## Table of density, lattice parameter a and formation energy for crystals of space group P-6m2 that contain selenium

We calculated the density, lattice parameter a and formation energy of 7 crystals of space group P-6m2 that contain selenium with PBE+D3(BJ) in VASP. The results are collected in the table below.

| crystal | density (g/cm³) | a (Å) | formation energy (eV/atom) |
|---|---|---|---|
| ZrTiSe4 | 5.53 | 3.564 | -1.0716 |
| TaVMo2Se8 | 7.29 | 3.322 | -0.7041 |
| NbWMo2Se8 | 7.57 | 3.314 | -0.6820 |
| TaMo2SnSe8 | 7.27 | 3.397 | -0.4998 |
| MgCuSe2 | 4.50 | 4.147 | -0.4357 |
| WMo2SnSe8 | 7.44 | 3.337 | -0.4344 |
| TaPtW2Se8 | 9.31 | 3.358 | -0.4285 |

In general, the density is lower where the lattice parameter a is larger, although there are exceptions. Compare TaPtW2Se8 and TaVMo2Se8. TaPtW2Se8 has the larger lattice parameter a, 3.358 Å against 3.322 Å. Its density, however, is higher: 9.31 g/cm³ against 7.29 g/cm³. The largest lattice parameter a in the table belongs to MgCuSe2 (4.147 Å), and the smallest to NbWMo2Se8 (3.314 Å). The mean lattice parameter a is 3.343 Å for the 4 crystals that contain molybdenum and 3.690 Å for the crystals that do not.